The table below lists the minimum direct gaps of 16 crystals of space group P3m1, as calculated with PW91 in GPAW. The crystal structures had been relaxed with PBEsol before these calculations. It should be noted that the mean atomic mass is taken from the formula rather than from the calculations.

| crystal | mean atomic mass (u) | minimum direct gap (eV) |
|---|---|---|
| Si7SnC8 | 25.7 | 2.514 |
| AlGa2N3 | 34.7 | 2.506 |
| MgZn3O4 | 35.6 | 1.241 |
| ScGaN2 | 35.7 | 2.335 |
| Al2GaAsP2 | 43.4 | 1.714 |
| ScGa2InN4 | 44.4 | 1.180 |
| MgZnCd2O4 | 47.3 | 0.188 |
| Ga3AsP2 | 57.7 | 1.264 |
| Ga2InP3 | 57.9 | 0.799 |
| Al2GaAs3 | 58.1 | 1.129 |
| GaInAsP | 72.6 | 0.329 |
| Zn3TeSe2 | 80.3 | 0.581 |
| ZnCdSe2 | 83.9 | 0.725 |
| Cd2SeS | 84.0 | 0.759 |
| Cd3TeSe2 | 103.8 | 0.171 |
| Pb6Te2SeS3 | 139.5 | 0.808 |

The largest minimum direct gap in the table is found for Si7SnC8 (2.514 eV), the smallest for Cd3TeSe2 (0.171 eV). For most entries, a higher mean atomic mass is accompanied by a smaller minimum direct gap. Pb6Te2SeS3 and MgZnCd2O4 run against this tendency. Although Pb6Te2SeS3 has the higher mean atomic mass (139.5 u, compared with 47.3 u for MgZnCd2O4), its minimum direct gap of 0.808 eV is larger than the 0.188 eV of MgZnCd2O4. The 3 crystals that contain nitrogen have a mean minimum direct gap of 2.007 eV, the others one of 0.940 eV.